### Calculated maximum gap near the Fermi level and maximum shift of a host atom for lithium vacancies

Calculations with r2SCAN, performed in the unnamed plane-wave code, provide the maximum gap near the Fermi level and maximum shift of a host atom of the 14 lithium vacancies tabulated below.

```
crystal          crystal structure                                      defect  max. gap near the Fermi level (eV)  max. shift of a host atom (Å)
LiF                      rock salt                Li vacancy, cell of 31 atoms                              10.293                          0.087
LiAlO2                        R-3m                Li vacancy, cell of 63 atoms                               7.478                          0.093
Li3Al2GaO6                    C2/m  Li vacancy (site 1 of 2), cell of 47 atoms                               6.091                          0.111
LiBr                     rock salt                Li vacancy, cell of 53 atoms                               5.881                          0.078
NaLiTaNbO6                      R3                Li vacancy, cell of 39 atoms                               4.629                          0.136
Li2S                  antifluorite                Li vacancy, cell of 47 atoms                               3.949                          0.166
LiH                      rock salt                Li vacancy, cell of 53 atoms                               3.728                          0.133
LiNbO3                         R3c                Li vacancy, cell of 39 atoms                               3.710                          0.146
Li2ZrTeO6                       R3  Li vacancy (site 1 of 2), cell of 39 atoms                               3.680                          0.129
NaLiNb2O6                       R3                Li vacancy, cell of 39 atoms                               3.452                          0.151
BaLi2GeS4                    I-42m                Li vacancy, cell of 31 atoms                               2.596                          0.091
Li2CuWMoO8                      P1  Li vacancy (site 2 of 2), cell of 25 atoms                               1.237                          0.346
BaLiAgGeSe4                    I-4                Li vacancy, cell of 31 atoms                               1.145                          0.286
Li4Nb3Mn3Te2O16                 Cm  Li vacancy (site 1 of 4), cell of 27 atoms                               0.793                          0.192
```

The maximum gap near the Fermi level ranges from 0.793 eV for the Li vacancy in Li4Nb3Mn3Te2O16 to 10.293 eV for the Li vacancy in LiF. The data suggest an inverse link between maximum shift of a host atom and maximum gap near the Fermi level, in the sense that a smaller maximum gap near the Fermi level is mostly found together with a larger maximum shift of a host atom. The trend does not hold for all pairs. The maximum shift of a host atom of the Li vacancy in NaLiTaNbO6 is larger than that of the Li vacancy in BaLi2GeS4 (0.136 Å against 0.091 Å), but its maximum gap near the Fermi level is larger (4.629 eV against 2.596 eV). The Li vacancy in Li2S and the Li vacancy in Li2ZrTeO6 also depart from the tendency. The maximum shift of a host atom of the Li vacancy in Li2S is larger (0.166 Å compared with 0.129 Å), but its maximum gap near the Fermi level is larger, at 3.949 eV against 3.680 eV for the Li vacancy in Li2ZrTeO6.